Here I collect 10 point defects in crystals that contain lanthanum together with their change in volume per atom and density of states near the Fermi level. All values come from my own PBE calculations in CP2K.

| crystal | crystal structure | defect | change in volume (%) | DOS within 0.4 eV of the Fermi level (states/eV per atom) |
|---|---|---|---|---|
| LaIrSi3 | I4mm | 16.7% Al | 1.723 | 0.315 |
| LaCu2Ge2 | I4/mmm | 25% Al | 0.496 | 0.341 |
| LaS | rock salt | 3.7% Se | 0.409 | 0.448 |
| LaPt2Si2 | P4/nmm | 25% Ge | 1.897 | 0.499 |
| LaNi2As2 | P4/nmm | 12.5% Si | -0.529 | 0.513 |
| LaTi3Si4 | Pm | 12.5% Sb | 3.325 | 0.616 |
| LaPd2Ge2 | Fmmm | 25% Al, +1.6% biaxial strain in the (110) plane | -0.406 | 0.628 |
| La2Pd3IrGe4 | P4mm | 12.5% Zn | -0.095 | 0.639 |
| LaRu2P2 | I4/mmm | 25% Ag | 3.447 | 0.677 |
| LaRu3B2 | P6/mmm | 16.7% Y | -0.543 | 0.733 |

Knowing the density of states near the Fermi level of a crystal in this table tells us little about its change in volume per atom.